# Band gap and density of crystals of space group R-3

Each row of the table is one of 8 crystals of space group R-3, and the columns give its band gap and density. The numbers were calculated in VASP with PBEsol.

| crystal | band gap (eV) | density (g/cm³) |
|---|---|---|
| LuAsF6 | 4.59 | 6.9 |
| Ge | 0.00 | 5.8 |
| Ni6CuS16 | 0.00 | 4.5 |
| Br | 0.77 | 4.1 |
| RbZnBr3 | 3.06 | 4.1 |
| Si | 0.00 | 2.6 |
| S | 1.93 | 2.3 |
| ScGaCl6 | 3.28 | 2.3 |

Knowing the density of a crystal in this table tells you little about its band gap.